Below are the band gap and effective hole mass of 14 crystals of three elements. All values were calculated with PBEsol in VASP 6.6.1. Structural relaxation had been done separately, with LDA.

\begin{tabular}{lrr}
\hline
crystal & band gap (eV) & hole mass (mₑ) \\
\hline
SrAu2Se4 (I4\_1/a) & 0.359 & 1.159 \\
In4SeS5 (C2) & 0.364 & 0.654 \\
In4AsP3 (Amm2) & 0.419 & 0.087 \\
Nb3Al3N8 (P-6) & 0.518 & 1.309 \\
Zr2SN2 (P6\_3/mmc) & 0.533 & 0.449 \\
RbNa5S6 (Amm2) & 0.731 & 1.281 \\
SrAu2S4 (I4\_1/a) & 0.817 & 1.635 \\
Ga4AsP3 (Amm2) & 1.196 & 0.185 \\
Al2AsP (R3m) & 1.216 & 0.287 \\
Al2GaP3 (P3m1) & 1.381 & 0.292 \\
Ge3SnO8 (C2/m) & 1.542 & 1.282 \\
SiSn3C4 (P-43m) & 1.654 & 0.497 \\
LuTaO4 (Pc) & 3.662 & 2.507 \\
Si2GeN4 (P2\_1/m) & 3.855 & 1.123 \\
\hline
\end{tabular}

For effective hole mass, the extremes were LuTaO4 at 2.507 mₑ and In4AsP3 at 0.087 mₑ. The effective hole mass and the band gap did not appear to be related in any clear way here. Taken as a group, the 4 crystals that contain phosphorus averaged 0.213 mₑ in effective hole mass, the remaining ones 1.190 mₑ. PBEsol usually gives band gaps below the measured ones.